# Results for crystals that contain potassium: formation energy, density and volume per atom

This table holds formation energy, density and volume per atom for 11 crystals that contain potassium. The values come from SevenNet-0 calculations run in SevenNet 0.13.0.

| crystal | formation energy (eV/atom) | density (g/cm³) | volume per atom (Å³) |
|---|---|---|---|
| K2TaNbO6 (R3m) | -2.59 | 5.562 | 13.38 |
| K3LaCl6 (Fm-3m) | -2.16 | 2.048 | 38.03 |
| KNaCl2 (P4/mmm) | -1.91 | 1.948 | 28.35 |
| KAgF3 (cubic perovskite) | -1.83 | 4.010 | 16.89 |
| K2Al2TeSO2 (Pmm2) | -1.52 | 2.945 | 22.82 |
| KMgZn3AsO3 (Amm2) | -1.15 | 3.930 | 17.96 |
| K2SeBr6 (Fm-3m) | -1.02 | 3.450 | 34.05 |
| K2InTlSe2O2 (Pmm2) | -0.94 | 4.407 | 27.66 |
| K5I2N (P4/mmm) | -0.58 | 2.480 | 38.78 |
| KMnP (P4/nmm) | -0.47 | 2.705 | 25.58 |
| KCaLuH6 (P-6m2) | -0.39 | 3.997 | 12.01 |

In most pairs, the crystal with the larger volume per atom has the lower density. K2InTlSe2O2 and KMgZn3AsO3 go against this. The volume per atom is 27.66 Å³ for K2InTlSe2O2 and 17.96 Å³ for KMgZn3AsO3, while the density is 4.407 g/cm³ for K2InTlSe2O2 and 3.930 g/cm³ for KMgZn3AsO3, so K2InTlSe2O2 has the higher density despite its larger volume per atom. K2InTlSe2O2 is denser than KMgZn3AsO3 even though its volume per atom is larger. The reason is that its atoms are heavier on average, 73 u against 42 u. Whether all of these crystals can be made is not something these calculations tell us, and some are known only on paper.